Crystals that contain strontium: calculated net spin moments per atom

The values in this table were calculated, not taken from elsewhere: net spin moments per atom for 9 crystals that contain strontium, from r2SCAN runs in the unnamed code. The structures were not relaxed in these runs, as that had already been done with PBE. The mean atomic mass was derived from the formula rather than from the runs.

| crystal | mean atomic mass (u) | net moment per atom (μB) |
|---|---|---|
| SrZrTi2O6 (R32) | 37.1 | 0.20 |
| SrEuO2 (P4/mmm) | 67.9 | 1.75 |
| SrNd4PbO8 (Amm2) | 71.4 | 0.86 |
| SrEuO2 (Pm) | 67.9 | 1.75 |
| SrVZnO4 (I4mm) | 38.3 | 0.14 |
| SrEuSe2 (P4/mmm) | 99.4 | 1.75 |
| Sr2MgIrO6 (Fm-3m) | 48.8 | 0.30 |
| BaSrRuSnO6 (I-4) | 54.1 | 0.20 |
| Sr2NiTeO6 (P4/mcc) | 45.8 | 0.19 |

For the 3 crystals that contain europium, the net spin moment per atom averaged 1.75 μB, compared with 0.32 μB for the remaining ones. There was a general tendency for a higher mean atomic mass to go with a larger net spin moment per atom. SrNd4PbO8 and SrEuO2 (P4/mmm) did not fit this. The mean atomic mass of SrNd4PbO8 was higher (71.4 u against 67.9 u), but its net spin moment per atom was smaller, 0.86 μB against 1.75 μB.